Here we look at 15 crystals of two elements. Their maximum zone-centre phonon frequency without LO shift and minimum optical phonon frequency were calculated in CP2K with LDA, and the table below shows the results. The column with the mean atomic mass is derived from the formula and does not come from the calculations.

| crystal | structure | mean atomic mass (u) | max. phonon at Γ, no LO shift (cm⁻¹) | min. optical phonon at Γ (cm⁻¹) |
|---|---|---|---|---|
| Si3N4 | I-43d | 20.04 | 933 | 277.01 |
| ZrH | P4_2/mmc | 46.12 | 1374 | 143.13 |
| Si7Ge | Pmm2 | 33.65 | 512 | 109.54 |
| Al3S2 | R32 | 29.01 | 347 | 98.62 |
| Si5Sn | Imm2 | 43.19 | 507 | 94.15 |
| Ti2N | rutile | 36.58 | 675 | 80.30 |
| Si2Ge | P3m1 | 42.93 | 496 | 76.19 |
| Si2Sn | Imm2 | 58.29 | 475 | 73.24 |
| SiGe4 | I-4m2 | 63.72 | 406 | 67.31 |
| SiGe2 | P3m1 | 57.78 | 409 | 65.66 |
| GeSn | I-4m2 | 95.67 | 153 | 62.36 |
| InS | C2/m | 73.44 | 299 | 53.03 |
| CaSn | Cmcm | 79.39 | 190 | 52.57 |
| SiGe5 | P-3m1 | 65.21 | 395 | 42.43 |
| CdTe | wurtzite | 120.00 | 153 | 27.61 |

If you plot the minimum optical phonon frequency against the mean atomic mass, most points follow a falling trend, so a higher mean atomic mass usually means a lower minimum optical phonon frequency. Not every pair follows the trend. Compare ZrH and Ti2N: the mean atomic mass is 46.12 u for ZrH and 36.58 u for Ti2N, while the minimum optical phonon frequency is 143.13 cm⁻¹ and 80.30 cm⁻¹, so here the minimum optical phonon frequency is higher for the crystal whose mean atomic mass is higher. The minimum optical phonon frequency is highest for Si3N4, at 277.01 cm⁻¹, and lowest for CdTe, at 27.61 cm⁻¹.